### Density of states near the Fermi level, Fermi velocity and lattice parameter a of crystals of space group P4/nmm that contain copper

This table holds 6 crystals of space group P4/nmm that contain copper. The density of states near the Fermi level, Fermi velocity and lattice parameter a shown for each were calculated with rev-vdW-DF2 in VASP.

| crystal | DOS within 0.2 eV of the Fermi level (states/eV per atom) | mean Fermi velocity (×10⁵ m/s) | a (Å) |
|---|---|---|---|
| TiCu | 0.61 | 3.9 | 3.10 |
| InCu | 0.35 | 11.2 | 3.17 |
| AlCu | 0.26 | 9.2 | 3.24 |
| ZrCu | 0.60 | 4.9 | 3.29 |
| CuSe | 0.70 | 4.4 | 3.75 |
| CuO | 0.49 | 4.8 | 3.84 |

No crystal in the table has a lattice parameter a above that of CuO (3.84 Å) or below that of TiCu (3.10 Å). Among these crystals, knowing the lattice parameter a tells me little about the density of states near the Fermi level.